**Point defects in crystals that contain germanium: distance to the site's neighbours and change in volume per atom**

The table lists the distance to the site's neighbours and change in volume per atom of 10 point defects in crystals that contain germanium. All values were calculated with PET-OMAD-S in UPET.

```
crystal     crystal structure                                           defect  mean distance to neighbours (Å)  change in volume (%)
Pt2SiGe                Pmc2_1  12.5% Sb, +1% biaxial strain in the (001) plane                            2.802                 1.885
Ti4Si5Ge3                  C2                                         6.67% Sb                            2.781                 2.012
GeSn                     Imm2                                           20% In                            2.743                -0.683
Zn3Pt3Ge2                  Pm                                         8.33% Mg                            2.706                -0.241
Ge                        R-3                       As-doped, cell of 32 atoms                            2.543                 0.535
NiPd2PtGe4                 Pm                                         12.5% As                            2.535                 0.628
Si5Ge4Sn                 Imm2                                           20% Ga                            2.426                 1.528
Si4Ge                    R-3m                        B-doped, cell of 30 atoms                            2.089                -2.826
Si2GeC                  P-4m2                                            25% B                            2.002                 1.691
Ge3Sn3N8                   C2                       Sb-doped, cell of 28 atoms                            2.000                 1.781
```

The largest change in volume per atom here is 2.012 %, for Ti4Si5Ge3 with 6.67% Sb. The smallest is -2.826 %, for B-doped Si4Ge. Knowing the distance to the site's neighbours of a crystal in this table says little about its change in volume per atom.